# Calculated density, density of states near the Fermi level and lattice parameter a for crystals with the zinc-blende structure

Below are density, density of states near the Fermi level and lattice parameter a of 6 crystals with the zinc-blende structure. All values come from optB88-vdW calculations in CP2K.

| crystal | density (g/cm³) | DOS within 0.2 eV of the Fermi level (states/eV per atom) | a (Å) |
|---|---|---|---|
| HfN | 10.9 | 0.3 | 4.8917 |
| ZrN | 5.7 | 0.4 | 4.9823 |
| TiN | 4.2 | 0.4 | 4.5966 |
| FeN | 6.1 | 0.6 | 4.2332 |
| NbN | 6.5 | 0.7 | 4.7828 |
| TaGe | 8.4 | 0.8 | 5.8591 |

TaGe has the highest density of states near the Fermi level in the table, 0.8 states/eV per atom. The lowest density of states near the Fermi level, 0.3 states/eV per atom, belongs to HfN. The density of states near the Fermi level varies without clear regard to the lattice parameter a.